### The work function, density of states near the Fermi level and mean nearest-neighbour distance of films with (010) faces that contain antimony

Below are calculated work function, density of states near the Fermi level and mean nearest-neighbour distance for 17 films with (010) faces that contain antimony. The calculations used PBE and ran in VASP.

```
crystal          crystal structure                     film  work function (eV)  DOS within 0.2 eV of the Fermi level (states/eV per atom)  mean nearest-neighbour distance (Å)
Fe3Sn2Sb4(010)                   –  10 Å, Sn at the surface               4.122                                                        0.9                                 2.55
Fe2Sb3As(010)                    –  13 Å, As at the surface               4.585                                                        0.6                                 2.47
PdBiSb(010)                    P-1                   10.9 Å               4.284                                                        0.5                                 2.77
Ba4Al2SbP(010)                   –   10 Å, P at the surface               2.671                                                        0.9                                 3.04
SrZrGaSb(010)                 Amm2                    6.3 Å               3.319                                                        1.2                                 2.81
FeSb2(010)                       –  10 Å, Sb at the surface               4.668                                                        0.8                                 2.56
InSb(010)                     Pmmn                   12.2 Å               4.206                                                        0.6                                 2.98
BaSb2(010)                    C2/m                    7.7 Å               3.279                                                        0.6                                 3.13
Fe3Sb4As2(010)                   –  10 Å, As at the surface               4.767                                                        0.8                                 2.46
Fe2SnSb3(010)                    –  13 Å, Sn at the surface               4.033                                                        0.8                                 2.55
Fe2Sb3P(010)                     –   13 Å, P at the surface               4.627                                                        0.6                                 2.41
Ba4Al2SbAs(010)                  –  10 Å, As at the surface               2.723                                                        0.9                                 3.09
CrSb2(010)                    Pnnm                   10.3 Å               4.668                                                        0.6                                 2.74
NiSb2(010)                    Pnnm                   12.7 Å               4.491                                                        0.5                                 2.53
GaAlSb2(010)                    Cm                   11.0 Å               4.318                                                        0.3                                 2.68
Ba2AlSb(010)                  Amm2                    7.9 Å               2.976                                                        1.0                                 3.17
Ba4Al2BiSb(010)                  –  10 Å, Bi at the surface               2.889                                                        0.9                                 3.17
```

At the top for work function stands Fe3Sb4As2(010), with 4.767 eV. At the bottom stands Ba4Al2SbP(010), with 2.671 eV. There is a clear trend. A larger mean nearest-neighbour distance tends to come with a smaller work function. A few crystals may break it. Not every crystal fits. CrSb2(010) has a larger mean nearest-neighbour distance than Fe3Sn2Sb4(010), 2.74 Å against 2.55 Å. Yet its work function is larger, 4.668 eV against 4.122 eV. PdBiSb(010) and Fe2SnSb3(010) also go against the trend. PdBiSb(010) has the larger mean nearest-neighbour distance, 2.77 Å against 2.55 Å. Yet its work function is larger, at 4.284 eV against 4.033 eV. Split the table in two. The 5 crystals that contain barium average 2.908 eV in work function, the rest 4.341 eV.